Results for crystals of space group I-4m2: Debye temperature, elastic constant C33, Young's modulus and longitudinal speed of sound

This table collects our SevenNet-l3i5 results for the Debye temperature, elastic constant C33, Young's modulus and longitudinal speed of sound of 17 crystals of space group I-4m2. We run all calculations in SevenNet 0.13.0.

```
crystal     elastic Debye temperature (K)  C33 (GPa)  Young's modulus (GPa)  longitudinal speed of sound (km/s)
VGaSi2O8                           642.65        352                  196.2                               8.554
ZrNbSi2O8                          639.37        463                  222.2                               8.333
HfTiSiGeO8                         587.54        417                  233.3                               7.643
NbAlO4                             538.64        212                  155.6                               7.608
Zr2HfNbN4                          509.34        489                  286.4                               6.755
Hf2SiSnO8                          446.74        422                  182.2                               6.314
LaTaGe2O8                          432.15        373                  156.4                               6.158
ZrHf2TaN4                          418.22        504                  264.1                               5.780
TaVO4                              384.26        145                  125.1                               5.691
Hf2NbMoN4                          374.10        546                  190.8                               5.817
Ta2Mo2CN                           365.71        284                  218.4                               5.212
WMoC                               353.09        234                  208.6                               5.149
HfCoNiSi2                          346.58        287                  144.2                               5.576
AlCuRu2                            274.37        257                   95.4                               5.309
In3As2P                            240.23         79                   64.1                               4.048
MgCd2Se2S                          215.03         60                   44.6                               3.988
ZnCd2Se3                           193.29         62                   43.4                               3.638
```

Sorting the rows by longitudinal speed of sound shows that the Debye temperature mostly grows along with it, so a higher longitudinal speed of sound tends to mean a higher Debye temperature. HfCoNiSi2 and Ta2Mo2CN go against this tendency: HfCoNiSi2 has the higher longitudinal speed of sound (5.576 km/s against 5.212 km/s), yet its Debye temperature is lower, 346.58 K against 365.71 K. A second exception involves AlCuRu2 and WMoC: AlCuRu2 has the higher longitudinal speed of sound (5.309 km/s against 5.149 km/s), yet its Debye temperature is lower than that of WMoC (274.37 K against 353.09 K). Averaged over the 7 crystals that contain oxygen, the Debye temperature is 524.48 K, against 329.00 K for the remaining crystals. Of all entries, VGaSi2O8 shows the highest Debye temperature (642.65 K) and ZnCd2Se3 the lowest Debye temperature (193.29 K).